## Density of states near the Fermi level and work function of films with (11-20) faces that contain nitrogen

Below, the table shows the density of states near the Fermi level and work function of 9 films with (11-20) faces that contain nitrogen, as we calculate them with PBE in SIESTA 5.4.2. We first relax all structures with LDA and then carry out the calculations on them.

| crystal | crystal structure | film | DOS within 0.2 eV of the Fermi level (states/eV per atom) | work function (eV) |
|---|---|---|---|---|
| Nb2GaN3(11-20) | – | 9 Å, Ga at the surface | 0.26 | 4.5 |
| TiMoN2(11-20) | P-6m2 | 7.1 Å | 0.76 | 3.7 |
| ZrHfN2(11-20) | P-6m2 | 6.2 Å | 0.57 | 3.1 |
| WMoN2(11-20) | P3m1 | 8.7 Å | 0.54 | 4.0 |
| NbN(11-20) | – | 9 Å, Nb at the surface | 0.55 | 3.6 |
| HfTiTaN3(11-20) | P3m1 | 9.2 Å | 0.48 | 3.0 |
| TaNb2N3(11-20) | – | 9 Å, Ta at the surface | 0.55 | 4.1 |
| WN(11-20) | WC type | 7.1 Å | 0.58 | 4.2 |
| HfNbN2(11-20) | P-3m1 | 4.5 Å | 0.69 | 3.4 |

At 0.76 states/eV per atom, the density of states near the Fermi level of TiMoN2(11-20) is the highest density of states near the Fermi level in the table. The lowest density of states near the Fermi level belongs to Nb2GaN3(11-20), with 0.26 states/eV per atom. The work function does not follow the density of states near the Fermi level in any clear way here. With a density of states near the Fermi level of 0.57 states/eV per atom for ZrHfN2(11-20) and 0.58 states/eV per atom for WN(11-20), the two crystals are almost equal in this respect, yet the work function is 3.1 eV for ZrHfN2(11-20) and 4.2 eV for WN(11-20).